## Calculated volume per atom and density of crystals of four elements

The table below lists the calculated volume per atom and density of 13 crystals of four elements, obtained with PET-MAD-S 1.6 in UPET. Only the mean atomic mass was obtained without calculation, simply from the formula.

```
crystal       structure  mean atomic mass (u)  volume per atom (Å³)  density (g/cm³)
Rb6CuAuO2         P-6m2                  80.5                  34.4            3.886
MgZn3P2S         P4/mmm                  44.9                  18.8            3.975
BeCdSn2P4           I-4                  60.3                  22.6            4.433
AlB6Sb3N4            Cm                  36.7                  12.2            4.994
Al2In3Sb4As          Cm                  96.0                  31.2            5.120
Zn3TeSeS           Imm2                  72.5                  23.5            5.130
Ti2VCN2            Immm                  31.1                   9.4            5.473
CdCu2SiTe4        I-42m                  97.2                  28.0            5.760
Zr2GeSn2C3         Cmm2                  66.1                  18.9            5.794
GaGeSbTe4         I-4m2                 110.6                  29.4            6.255
CuBiSO           P4/nmm                  80.1                  16.1            8.267
ZrHfTa2Si4         Pmmm                  93.0                  16.8            9.198
In3Au7Sn2Bi3       P3m1                 172.5                  24.5           11.685
```

The volume per atom ranges from 9.4 Å³ for Ti2VCN2 up to 34.4 Å³ for Rb6CuAuO2. Mean atomic mass and volume per atom tend to move together here, a higher mean atomic mass mostly coming with a larger volume per atom. Compare In3Au7Sn2Bi3 with Rb6CuAuO2. With 172.5 u against 80.5 u, In3Au7Sn2Bi3 has the higher mean atomic mass, and still its volume per atom is smaller: 24.5 Å³ against 34.4 Å³. For Rb6CuAuO2 the mean atomic mass is 80.5 u, for CuBiSO it is 80.1 u, nearly equal. Their volume per atom, however, is 34.4 Å³ and 16.1 Å³ respectively.